Calculated formation energy and mean nearest-neighbour distance of crystals of space group Cm that contain selenium

Calculations with LDA, performed in SIESTA, provide the formation energy and mean nearest-neighbour distance of 16 crystals of space group Cm that contain selenium, which are shown in the table.

\begin{tabular}{lrr}
\hline
crystal & formation energy (eV/atom) & mean nearest-neighbour distance (Å) \\
\hline
Bi4Te5Se & -0.177 & 2.9550 \\
GaInSb2Te2Se4 & -0.297 & 2.7877 \\
GaSbTeSe2 & -0.261 & 2.7282 \\
GaIn3Te2Se2 & -0.379 & 2.6347 \\
Hg4TeSe2S & -0.226 & 2.5987 \\
Cd4TeSe2S & -0.494 & 2.5770 \\
Ga2In2TeSe3 & -0.453 & 2.5340 \\
Mg4TeSe2S & -1.205 & 2.5309 \\
ZnCd3Se4 & -0.524 & 2.5238 \\
MgHg3Se2S2 & -0.556 & 2.5060 \\
Pt3TeSe4S & -0.371 & 2.4903 \\
AlInSe2 & -0.635 & 2.4781 \\
WMoSe2S2 & -0.885 & 2.4365 \\
Zn4TeSe2S & -0.548 & 2.3961 \\
AlGa4InSe3S3 & -0.682 & 2.3928 \\
Ga3Se2S & -0.631 & 2.3877 \\
\hline
\end{tabular}

In general, the mean nearest-neighbour distance is larger where the formation energy is higher, with some exceptions. A case that does not fit is that of Zn4TeSe2S and Mg4TeSe2S. The formation energy is -0.548 eV/atom for Zn4TeSe2S and -1.205 eV/atom for Mg4TeSe2S, and the mean nearest-neighbour distance is 2.3961 Å and 2.5309 Å, so the crystal with the higher formation energy here has the smaller mean nearest-neighbour distance. In the series Zn4TeSe2S -0.548 eV/atom, Cd4TeSe2S -0.494 eV/atom, Hg4TeSe2S -0.226 eV/atom, only one element changes, moving down a group of the periodic table, and the formation energy rises at each step. Of the crystals listed, 9 contain sulfur. Their mean formation energy is -0.622 eV/atom, while the mean for all others is -0.389 eV/atom.